Calculated minimum optical phonon frequency and mean nearest-neighbour distance for crystals of the Cu3Au type

Calculated minimum optical phonon frequency and mean nearest-neighbour distance of 19 crystals of the Cu3Au type are collected in the table. All values were obtained with SevenNet-l3i5 in SevenNet.

```
crystal  min. optical phonon at Γ (cm⁻¹)  mean nearest-neighbour distance (Å)
Cu3Au                              109.3                               2.6681
YSn3                                39.8                               3.3414
ZnAl3                               81.7                               2.8414
Co3Pt                              -57.9                               2.5832
Fe3Ge                              122.1                               2.5866
ZnPt3                               93.8                               2.7831
FePt3                              118.2                               2.7557
Ti3Sn                               99.8                               2.9464
Sc3Tl                               90.4                               3.1995
Pd3Ru                              110.3                               2.7681
YPt3                               101.4                               2.9200
SrSn3                              -38.9                               3.4422
Ni3Si                              160.8                               2.4726
ZnAg3                               78.8                               2.8975
Fe3Si                              179.7                               2.5074
ZnCu3                              158.5                               2.5939
ZnNi3                              170.7                               2.5245
FeCo3                              137.7                               2.5091
Nb3Si                              128.0                               2.8882
```

Values of the mean nearest-neighbour distance lie between 2.4726 Å, for Ni3Si, and 3.4422 Å, for SrSn3. A larger mean nearest-neighbour distance is, in most cases, accompanied by a lower minimum optical phonon frequency. The trend does not hold for YPt3 and Co3Pt. Although the mean nearest-neighbour distance of YPt3 is larger (2.9200 Å compared with 2.5832 Å), its minimum optical phonon frequency is higher, at 101.4 cm⁻¹ against -57.9 cm⁻¹. Nb3Si and Cu3Au likewise do not follow the tendency. The mean nearest-neighbour distance is larger for Nb3Si (2.8882 Å) than for Cu3Au (2.6681 Å), whereas the minimum optical phonon frequency is higher for Nb3Si (128.0 cm⁻¹) than for Cu3Au (109.3 cm⁻¹).

Any negative frequency in the phonon table corresponds to an imaginary mode. Such a mode means that the structure is not stable as given.